# Volume per atom and band gap for a set of crystals of space group P-42m

We calculated the volume per atom and band gap of 9 crystals of space group P-42m with PBE in VASP and give the results in the table. Unlike the other columns, the mean atomic mass comes from the formula, not from the calculations.

<table>
<tr><th>crystal</th><th>volume per atom (Å³)</th><th>band gap (eV)</th><th>mean atomic mass (u)</th></tr>
<tr><td>Zr2HfGeO8</td><td>11.0</td><td>3.806</td><td>46.8</td></tr>
<tr><td>NaSr2LaTi4O12</td><td>12.0</td><td>1.849</td><td>36.0</td></tr>
<tr><td>B4SbAs2P</td><td>14.4</td><td>0.900</td><td>43.2</td></tr>
<tr><td>AlGaIn2N4</td><td>13.5</td><td>0.678</td><td>47.8</td></tr>
<tr><td>Al4SbAs2P</td><td>24.4</td><td>0.626</td><td>51.3</td></tr>
<tr><td>AlGa2InAs4</td><td>25.1</td><td>0.235</td><td>72.6</td></tr>
<tr><td>SiGe5C2</td><td>17.1</td><td>0.000</td><td>51.9</td></tr>
<tr><td>Ga4SbAs2P</td><td>24.5</td><td>0.000</td><td>72.7</td></tr>
<tr><td>In4SbAs2P</td><td>30.5</td><td>0.000</td><td>95.2</td></tr>
</table>

As a tendency, the crystals with the larger band gaps are those with the lower mean atomic masses, with some exceptions. Zr2HfGeO8 and NaSr2LaTi4O12 go the other way. Although the band gap of Zr2HfGeO8 is larger (3.806 eV versus 1.849 eV), its mean atomic mass of 46.8 u is higher than the 36.0 u found for NaSr2LaTi4O12. Taking only the 5 crystals that contain arsenic, the mean band gap comes to 0.352 eV, against 1.583 eV for the remaining ones.

Band gaps calculated with PBE are usually smaller than measured ones.